Mean nearest-neighbour distance and density of crystals that contain strontium

Below you will find 12 crystals that contain strontium, together with their mean nearest-neighbour distance and density. These numbers were calculated using SIESTA 5.4.2 and revPBE. Bear in mind that the mean atomic mass needs no calculation of this kind, since it comes straight from the formula.

| crystal | mean atomic mass (u) | mean nearest-neighbour distance (Å) | density (g/cm³) |
|---|---|---|---|
| Sr3Hf2NbO9 (P-3m1) | 57.1 | 2.2306 | 6.653 |
| SrAg4As2 (R-3m) | 95.6 | 2.8306 | 7.079 |
| BaSrTi2O6 (Pmm2) | 41.7 | 2.0831 | 5.293 |
| BaSr3 (Fm-3m) | 100.0 | 4.1377 | 3.046 |
| BaSrZrTiO6 (Pmmm) | 46.0 | 2.1965 | 5.470 |
| SrZrO3 (cubic perovskite) | 45.4 | 2.2747 | 5.079 |
| Sr2HfTiN4 (C2/m) | 57.2 | 2.3063 | 6.784 |
| SrCuSb (P6_3/mmc) | 91.0 | 2.9379 | 5.498 |
| Sr2TiTaO6 (Fm-3m) | 50.0 | 2.1822 | 6.340 |
| SrTaO3 (cubic perovskite) | 63.3 | 2.2114 | 7.715 |
| SrTiSnPbO6 (F-43m) | 55.7 | 2.1683 | 6.865 |
| Sr2HfTiO6 (P4/mmm) | 49.8 | 2.1626 | 6.126 |

- There is a tendency here: the higher the mean atomic mass, the larger the mean nearest-neighbour distance. It does not hold for every pair.
- Compare SrTiSnPbO6 with SrZrO3. Although SrTiSnPbO6 has the higher mean atomic mass of the two (55.7 u and 45.4 u), its mean nearest-neighbour distance of 2.1683 Å is smaller than the 2.2747 Å of SrZrO3.
- The largest mean nearest-neighbour distance in this table is that of BaSr3, 4.1377 Å, while the smallest is that of BaSrTi2O6, 2.0831 Å.

As a rule, revPBE gives volumes a little above the measured ones, and therefore densities a little below them.